Calculated defect formation energy and maximum atomic spin moment for point defects in crystals that contain nitrogen

This file covers 11 point defects in crystals that contain nitrogen. Their defect formation energy and maximum atomic spin moment are results of calculations with PBEsol in ABINIT 10.8.3, not measured values.

| crystal | crystal structure | defect | defect formation energy (eV) | max. spin moment of an atom (μB) |
|---|---|---|---|---|
| Al2PN | P3m1 | P vacancy, cell of 35 atoms | 1.39 | 0.105 |
| Si4GeSnN8 | Pm | N vacancy (site 1 of 8), cell of 27 atoms | 2.39 | 0.128 |
| AlN | wurtzite | N vacancy, cell of 35 atoms | 3.08 | 0.039 |
| LiH2N | I-4 | Li vacancy (4-fold site), cell of 31 atoms | 3.66 | 0.178 |
| AlGa4InN6 | Cm | N interstitial, cell of 37 atoms | 3.77 | 0.497 |
| Si5GeN8 | Pm | N vacancy (site 2 of 8), cell of 27 atoms | 5.39 | 0.208 |
| Si3Sn3N8 | C2 | Sn vacancy (site 2 of 2), cell of 27 atoms | 7.76 | 0.634 |
| YAl2GaN4 | P-42m | Y vacancy, cell of 31 atoms | 8.06 | 0.318 |
| Si3N4 | I-43d | Si vacancy, cell of 27 atoms | 8.10 | 0.557 |
| InAlN2 | I-42d | Al vacancy, cell of 31 atoms | 9.64 | 0.567 |
| Ge2SiN4 | I-42d | Si vacancy, cell of 27 atoms | 10.79 | 0.346 |

Values of the maximum atomic spin moment lie between 0.039 μB, for the N vacancy in AlN, and 0.634 μB, for the Sn vacancy in Si3Sn3N8. A larger maximum atomic spin moment goes, for most of the crystals, with a higher defect formation energy. The Sn vacancy in Si3Sn3N8 and the Si vacancy in Ge2SiN4 run against the tendency: with a maximum atomic spin moment of 0.634 μB against 0.346 μB, the Sn vacancy in Si3Sn3N8 has the larger maximum atomic spin moment, whereas its defect formation energy, 7.76 eV against 10.79 eV, is lower. Defect energies are given for neutral defects, with atoms exchanged with the pure elements.